Each row of the table is one of 16 films that contain indium. The columns hold minimum direct gap, ionisation energy and electron affinity. These were obtained from calculations with HSE03 in VASP 6.6.1. The crystal structures were relaxed beforehand with PBEsol.

\begin{tabular}{lrrrrr}
\hline
crystal & crystal structure & film & minimum direct gap (eV) & ionisation energy (eV) & electron affinity (eV) \\
\hline
YScInN3(010) & Imm2 & 4.7 Å & 2.39 & 4.2 & 2.026 \\
Al2Ga2In2Sb3As3(10-10) & – & 7 Å, Sb at the surface & 0.62 & 4.3 & 3.665 \\
Sc2AlIn3N6(010) & – & 10 Å, N at the surface & 1.06 & 4.3 & 3.260 \\
In2SbP(110) & – & 8 Å, Sb at the surface & 1.09 & 4.5 & 3.624 \\
ScAlInN3(11-20) & P3m1 & 9.4 Å & 1.08 & 4.6 & 3.565 \\
In2SbAs(110) & – & 9 Å, Sb at the surface & 1.15 & 4.7 & 3.612 \\
AlGaInBiSb4(100) & I-4 & 6.4 Å & 1.00 & 5.0 & 4.054 \\
In3Sb2P(010) & Imm2 & 6.7 Å & 1.17 & 5.1 & 4.360 \\
GaInSb2(11-20) & P3m1 & 6.7 Å & 1.35 & 5.2 & 4.306 \\
In3SbAsP(11-20) & P3m1 & 6.5 Å & 0.96 & 5.2 & 4.417 \\
GaIn2As3(100) & I-4m2 & 4.2 Å & 1.68 & 5.3 & 3.659 \\
In2AsP(110) & – & 9 Å, P at the surface & 1.42 & 5.4 & 3.954 \\
In3As2N(100) & Imm2 & 8.0 Å & 1.26 & 5.4 & 4.142 \\
In2CS(11-20) & P3m1 & 3.8 Å & 2.12 & 5.4 & 3.780 \\
AlGaInP3(11-20) & P3m1 & 7.9 Å & 2.10 & 5.8 & 3.972 \\
GaInSe2(100) & Pmn2\_1 & 9.9 Å & 1.46 & 5.9 & 4.493 \\
\hline
\end{tabular}

The ionisation energy is highest for GaInSe2(100) (5.9 eV) and lowest for YScInN3(010) (4.2 eV). As a rule, the electron affinity is larger in crystals whose ionisation energy is higher. Compare In2AsP(110) with In3Sb2P(010). The ionisation energy is 5.4 eV for In2AsP(110) and 5.1 eV for In3Sb2P(010), so it is higher for In2AsP(110). The electron affinity is 3.954 eV for In2AsP(110) and 4.360 eV for In3Sb2P(010), which is smaller for In2AsP(110). The mean ionisation energy is 4.4 eV for the 3 crystals that contain scandium and 5.2 eV for all others.